Here you will find calculated values of the surface energy and mean nearest-neighbour distance for 17 films with (010) faces that contain molybdenum. The calculations were done with PET-OMAD-S in UPET.

```
crystal,crystal structure,film,surface energy (J/m²),mean nearest-neighbour distance (Å)
TiMo4(010),Fmmm,6.8 Å,2.79,2.6633
WMo(010),Pmm2,20.0 Å,3.25,2.6881
W3MoSi8(010),Cmmm,3.9 Å,2.46,2.5524
WMo2(010),Cmmm,19.8 Å,3.25,2.6832
MoGe2(010),Pnma,7.0 Å,2.01,2.5437
W2MoSi6(010),Immm,7.9 Å,2.46,2.5463
W2MoSi4Ge2(010),Imm2,4.9 Å,2.28,2.4785
VMo3(010),Cmmm,8.8 Å,2.93,2.5987
TiTaMo2(010),Imm2,8.9 Å,2.63,2.6167
TaWMo(010),Fmm2,9.1 Å,3.02,2.6938
TiMo2(010),Fmmm,11.4 Å,2.54,2.6631
WMo4(010),Fmmm,8.8 Å,3.08,2.6379
TiMo2S4(010),C2/m,6.3 Å,1.10,2.3439
TiNbMo2(010),Imm2,8.8 Å,2.49,2.6178
W3Mo2(010),Fmmm,6.7 Å,3.35,2.6676
NbMo(010),Cmmm,6.9 Å,2.59,2.6913
TaW2Mo2(010),Fmm2,9.1 Å,3.10,2.6758
```

Of all crystals in the table, TaWMo(010) has the largest mean nearest-neighbour distance (2.6938 Å) and TiMo2S4(010) the smallest (2.3439 Å). The surface energy and the mean nearest-neighbour distance tend to go together in this table: a higher surface energy usually comes with a larger mean nearest-neighbour distance. WMo4(010) and NbMo(010) go against this tendency. The surface energy of WMo4(010) (3.08 J/m²) is higher than that of NbMo(010) (2.59 J/m²), yet its mean nearest-neighbour distance (2.6379 Å) is smaller than the mean nearest-neighbour distance of NbMo(010) (2.6913 Å). W3Mo2(010) and TaWMo(010) also go against the tendency. Of the two, W3Mo2(010) has the higher surface energy (3.35 J/m² versus 3.02 J/m²), and still its mean nearest-neighbour distance is smaller, with 2.6676 Å for W3Mo2(010) against 2.6938 Å for TaWMo(010).